Here we look at 11 crystals of two elements. For each one, the table gives the degree of spin polarisation near the Fermi level and density of states near the Fermi level, calculated with r2SCAN using GPAW. Keep in mind that the structures were first relaxed with PBEsol, and only then were the values calculated with another method.

```
crystal   structure  degree of spin polarisation (%)  DOS within 0.2 eV of the Fermi level (states/eV per atom)
FeGe         P6/mmm                                7                                                       0.55
MnAs      NiAs type                                7                                                       0.47
MnPd5          Cmmm                               15                                                       0.79
FeSi       P6_3/mmc                               51                                                       0.72
FeNi         P4/mmm                               52                                                       0.55
MnCo7        P4/mmm                               53                                                       0.69
Co2Ir     CdI2 type                               58                                                       1.01
VPd3     Cu3Au type                               68                                                       0.81
CoPd        WC type                               72                                                       0.87
TaCo7        P4/mmm                               85                                                       0.69
Ce2O3         P-3m1                               97                                                       1.87
```

Averaged over the 3 crystals that contain manganese, the degree of spin polarisation near the Fermi level is 25 %. Over all the others, it is 61 %. There is a tendency here: a higher degree of spin polarisation near the Fermi level usually goes along with a higher density of states near the Fermi level. The trend is not followed by TaCo7 and Co2Ir. The degree of spin polarisation near the Fermi level of TaCo7 is higher (85 %, against 58 % for Co2Ir), while the density of states near the Fermi level of TaCo7, at 0.69 states/eV per atom, is lower than the 1.01 states/eV per atom of Co2Ir.